The mean nearest-neighbour distance and energy above the bulk of 12 sheets that contain sulfur were obtained from rev-vdW-DF2 calculations performed with VASP and are collected in the table.

| crystal | form | mean nearest-neighbour distance (Å) | energy above the bulk (J/m²) |
|---|---|---|---|
| Pb4TeSe2S | 2 layers | 2.8389 | 0.440 |
| Sn2TeSe2S | 2 layers | 2.7165 | 0.313 |
| Zr2Se3S | 3 layers | 2.6269 | 0.335 |
| SnS | single layer | 2.5849 | 0.515 |
| PtSn2Se5S | 2 layers | 2.5821 | 0.280 |
| TaWS4 | single layer | 2.4316 | 0.430 |
| Zn2In2S5 | single layer | 2.4034 | 0.748 |
| PtS2 | 3 layers | 2.3996 | 0.406 |
| VMoS4 | 2 layers | 2.3607 | 0.431 |
| PdS2 | 2 layers | 2.1829 | 0.422 |
| MnCrP2S6 | 2 layers | 2.1493 | 0.322 |
| Hg4TeSO8 | 2 layers | 1.8242 | 0.706 |

From the values obtained, no clear connection between the mean nearest-neighbour distance and the energy above the bulk is found.